**A comparison of ionisation energy and band gap across films that contain aluminium**

This table summarises the ionisation energy and band gap of 17 films that contain aluminium. The values are not measured but were calculated with r2SCAN+D3(BJ) in VASP. Relaxation of the crystal structures was carried out in advance with r2SCAN.

| crystal | crystal structure | film | ionisation energy (eV) | band gap (eV) |
|---|---|---|---|---|
| AlInSbP(11-20) | R3m | 6.4 Å | 5.3 | 0.667 |
| Ga3AlN4(010) | Cm | 7.9 Å | 5.9 | 2.326 |
| Al5SbAs3P(010) | Cm | 4.1 Å | 5.9 | 2.271 |
| AlGa2As3(11-20) | P3m1 | 10.0 Å | 5.3 | 1.091 |
| AlIn2P3(010) | Cc | 10.5 Å | 5.5 | 1.867 |
| AlN(10-10) | wurtzite | 13.6 Å | 5.8 | 3.220 |
| Al3SbPN(010) | Cm | 3.6 Å | 5.8 | 2.152 |
| Al2GaSb2As(100) | Imm2 | 4.3 Å | 5.4 | 1.809 |
| Al2InSb3(100) | Imm2 | 8.9 Å | 5.0 | 1.071 |
| AlIn2Sb2As(010) | Imm2 | 19.8 Å | 4.8 | 0.679 |
| AlAs(110) | zinc blende | 6.0 Å | 5.6 | 0.634 |
| Al3GaIn2As3P3(010) | Cm | 18.2 Å | 5.5 | 1.451 |
| Al2SbP(11-20) | P3m1 | 18.4 Å | 4.8 | 0.998 |
| NaAlSi(100) | P4/nmm | 8.2 Å | 3.4 | 0.223 |
| AlGaSbAs(11-20) | R3m | 8.3 Å | 5.1 | 1.127 |
| Al4SbAs2P(11-20) | P3m1 | 10.2 Å | 5.2 | 1.396 |
| AlInP2(100) | P-4m2 | 18.0 Å | 5.5 | 1.384 |

As a rule, though with some exceptions, the crystals with a higher ionisation energy are also those with a larger band gap. AlAs(110) departs from this trend. Its ionisation energy is higher than that of Al4SbAs2P(11-20) (5.6 eV against 5.2 eV), yet its band gap is smaller (0.634 eV against 1.396 eV). The mean ionisation energy is 5.8 eV among the 3 crystals that contain nitrogen and 5.2 eV among those that do not.